Table 1 lists the band gap and minimum optical phonon frequency of 14 crystals that contain magnesium, calculated at the vdW-DF-cx level with SIESTA.

| crystal | structure | band gap (eV) | min. optical phonon at Γ (cm⁻¹) |
|---|---|---|---|
| KMgF3 | cubic perovskite | 7.060 | 150.50 |
| KMgCl3 | cubic perovskite | 4.327 | 65.99 |
| LaMg3 | Fm-3m | 0.000 | 177.04 |
| MgHgS2 | R3m | 0.845 | 46.22 |
| MgGeN2 | R3m | 0.000 | 144.39 |
| MgIr2Si | Heusler | 0.000 | 156.22 |
| KMgH3 | cubic perovskite | 2.572 | 186.86 |
| MgCuO2 | P-6m2 | 0.000 | 214.43 |
| MgIr2Ge | Heusler | 0.000 | 140.99 |
| Mg2AsBr | R3m | 0.195 | 49.17 |
| MgIn2 | I4/mmm | 0.000 | 59.32 |
| MgZnO2 | P4/mmm | 1.618 | 176.96 |
| MgZn2CdO4 | Amm2 | 0.791 | 37.14 |
| Na2MgCd | P6_3/mmc | 0.000 | 58.22 |

No clear relation between band gap and minimum optical phonon frequency is apparent in this table. MgCuO2 shows the highest minimum optical phonon frequency in the set, 214.43 cm⁻¹, and MgZn2CdO4 the lowest, 37.14 cm⁻¹.